Density, band gap and mean nearest-neighbour distance of crystals that contain sodium

The table lists the density, band gap and mean nearest-neighbour distance of 9 crystals that contain sodium, calculated with PBEsol+D3(BJ) in GPAW. The mean atomic mass is fixed by the formula of each crystal.

| crystal | density (g/cm³) | band gap (eV) | mean atomic mass (u) | mean nearest-neighbour distance (Å) |
|---|---|---|---|---|
| NaF (rock salt) | 2.93 | 6.412 | 21.0 | 2.2841 |
| NaSbF6 (R-3) | 3.73 | 5.301 | 32.3 | 1.9435 |
| NaInF4 (R-3m) | 4.75 | 4.238 | 35.6 | 2.1658 |
| Na3Li5O4 (P-43m) | 2.27 | 3.559 | 14.0 | 2.1146 |
| NaBiF6 (R-3) | 4.75 | 3.218 | 43.2 | 2.0435 |
| Na5Li3O4 (P-43m) | 2.38 | 2.881 | 16.6 | 2.2247 |
| Na2O (antifluorite) | 2.56 | 2.163 | 20.7 | 2.3542 |
| NaInS2 (R-3m) | 4.24 | 1.819 | 50.5 | 2.6593 |
| NaLiS2 (P3m1) | 2.17 | 0.975 | 23.5 | 2.4092 |

The values of mean nearest-neighbour distance span from 2.6593 Å for NaInS2 down to 1.9435 Å for NaSbF6. Most crystals with a larger mean nearest-neighbour distance show a smaller band gap. The tendency does not hold for NaF and NaBiF6. Although NaF has a larger mean nearest-neighbour distance, 2.2841 Å against 2.0435 Å, its band gap of 6.412 eV is larger than the 3.218 eV of NaBiF6.